## A table of shear modulus and minimum optical phonon frequency for crystals that contain germanium

We look at 15 crystals that contain germanium in this table. The columns hold the shear modulus and minimum optical phonon frequency. Every value was calculated with VASP using LDA.

| crystal | structure | shear modulus (GPa) | min. optical phonon at Γ (cm⁻¹) |
|---|---|---|---|
| GeTe | R3m | 35.8 | 79 |
| SiGeSnN4 | P2_1/m | 61.5 | 83 |
| SrGeS3 | cubic perovskite | 32.9 | -84 |
| ZnGeN2 | R-3m | 110.9 | 98 |
| ZrGeO4 | Cmmm | 111.2 | 118 |
| GeSnO4 | Cmmm | 111.9 | 116 |
| SiGe | P3m1 | 56.9 | 57 |
| TiTaGe2 | Amm2 | 47.4 | 97 |
| CdGeN2 | R-3m | 89.2 | 85 |
| Cr3Ge2 | P-6m2 | 69.9 | 107 |
| LaGe3 | Cu3Au type | 47.6 | -52 |
| HfGeO4 | I-4m2 | 62.0 | 149 |
| Si4GeSn5 | Imm2 | 38.9 | 53 |
| HfGeO4 | Cmmm | 121.0 | 128 |
| RuGe | P2_13 | 88.2 | 119 |

There is a trend here. As the shear modulus goes up, the minimum optical phonon frequency tends to go up too. Expect some exceptions. Here is a case that breaks the rule. ZnGeN2 has a shear modulus of 110.9 GPa, HfGeO4 (I-4m2) one of 62.0 GPa. So the shear modulus is higher for ZnGeN2. Its minimum optical phonon frequency is 98 cm⁻¹, though, and that is lower than 149 cm⁻¹ for HfGeO4 (I-4m2). In this set, HfGeO4 (I-4m2) has the highest minimum optical phonon frequency: 149 cm⁻¹. SrGeS3 lies at the other end, with -84 cm⁻¹. Look at the 4 crystals that contain oxygen. On average their minimum optical phonon frequency is 128 cm⁻¹. For all the others it is 58 cm⁻¹. A similar shear modulus does not mean a similar minimum optical phonon frequency. TiTaGe2 and LaGe3 show this. The shear modulus is 47.4 GPa against 47.6 GPa, but the minimum optical phonon frequency is 97 cm⁻¹ against -52 cm⁻¹.

Look for negative numbers in the phonon frequencies. They are imaginary frequencies, written with a minus sign. When one appears, the structure is not stable as it stands.